Calculated change in volume per atom and distance to the site's neighbours of point defects in crystals that contain tin

This table brings together 12 point defects in crystals that contain tin and reports their change in volume per atom and distance to the site's neighbours, which we compute with rev-vdW-DF2 in VASP.

| crystal | crystal structure | defect | change in volume (%) | mean distance to neighbours (Å) |
|---|---|---|---|---|
| SnSe2 | CdI2 type | P-doped, cell of 27 atoms | -3.01 | 2.6378 |
| Sn2H2S | C2/m | P-doped, cell of 30 atoms | -2.87 | 3.0982 |
| SnSb2Te4 | R-3m | 6.25% P | -2.73 | 2.6833 |
| PtSn3Se8 | P-3m1 | 4.17% As | -2.30 | 2.7229 |
| SnO | P4/nmm | 12.5% Ga, +2.4% biaxial strain in the (001) plane | -1.62 | 2.1071 |
| SnS | Pnma | 6.25% In | -0.82 | 2.6966 |
| ZrSnSe3S | P3m1 | 16.7% Sb, +2.4% biaxial strain in the (0001) plane | -0.79 | 3.0419 |
| GeSnTeSe | Pmn2_1 | 12.5% Sb | -0.63 | 3.1487 |
| BaSnO3 | cubic perovskite | 25% K | -0.27 | 2.9770 |
| PtSnS4 | C2/m | Cl-doped, cell of 36 atoms | 0.09 | 2.6552 |
| SnF4 | I4/mmm | 5% O, +0.8% biaxial strain in the (001) plane | 0.53 | 1.9698 |
| GeSnSeS | Pmn2_1 | 12.5% Sb | 1.66 | 2.9393 |

Across the table, the distance to the site's neighbours and the change in volume per atom appear unrelated. SnF4 with 5% O has the smallest distance to the site's neighbours of the set and GeSnTeSe with 12.5% Sb the largest, with 1.9698 Å and 3.1487 Å. BaSnO3 with 25% K and GeSnSeS with 12.5% Sb have nearly the same distance to the site's neighbours, 2.9770 Å and 2.9393 Å, but their change in volume per atom differs clearly: -0.27 % against 1.66 %.